### Table of density of states near the Fermi level, volume per atom, degree of spin polarisation near the Fermi level and maximum atomic spin moment for crystals that contain copper

This table gives density of states near the Fermi level, volume per atom, degree of spin polarisation near the Fermi level and maximum atomic spin moment for 10 crystals that contain copper. The values are not measured. They were calculated with LDA, using CP2K.

```
crystal     structure  DOS within 0.2 eV of the Fermi level (states/eV per atom)  volume per atom (Å³)  degree of spin polarisation (%)  max. spin moment of an atom (μB)
NiCu             P3m1                                                      1.107                 10.55                             63.4                              0.44
TiCu        CsCl type                                                      1.089                 13.62                              3.6                              0.66
FeCuTeSe         Pmm2                                                      0.825                 20.43                             33.3                              2.84
ZnCo3NiCu3      P-6m2                                                      0.765                 10.77                             53.3                              1.51
CuSnO3            R-3                                                      0.536                 10.92                            100.0                              0.61
CrCuIN            R3m                                                      0.516                 16.73                             63.7                              3.27
CrCuTe2         P-4m2                                                      0.482                 25.70                             99.7                              3.53
K4CrCuS4         I222                                                      0.477                 23.72                            100.0                              2.95
ZnCuO2          P-4m2                                                      0.450                 11.24                             78.5                              0.54
GaCuO2          P-6m2                                                      0.378                 11.07                             67.3                              0.25
```

Of all crystals in the table, NiCu has the highest density of states near the Fermi level and GaCuO2 the lowest. When the crystals are compared by degree of spin polarisation near the Fermi level, those with a higher degree of spin polarisation near the Fermi level mostly have a lower density of states near the Fermi level. The tendency does not hold for CuSnO3 and GaCuO2. For CuSnO3, the degree of spin polarisation near the Fermi level is 100.0 % and the density of states near the Fermi level is 0.536 states/eV per atom. For GaCuO2, they are 67.3 % and 0.378 states/eV per atom. So CuSnO3 has the higher degree of spin polarisation near the Fermi level but the higher density of states near the Fermi level. Compare NiCu and CrCuIN. Their degrees of spin polarisation near the Fermi level are close, 63.4 % against 63.7 %. Their densities of states near the Fermi level are not: 1.107 states/eV per atom against 0.516 states/eV per atom. If we take the 3 crystals that contain oxygen, their average density of states near the Fermi level is 0.455 states/eV per atom. The remaining crystals average 0.752 states/eV per atom.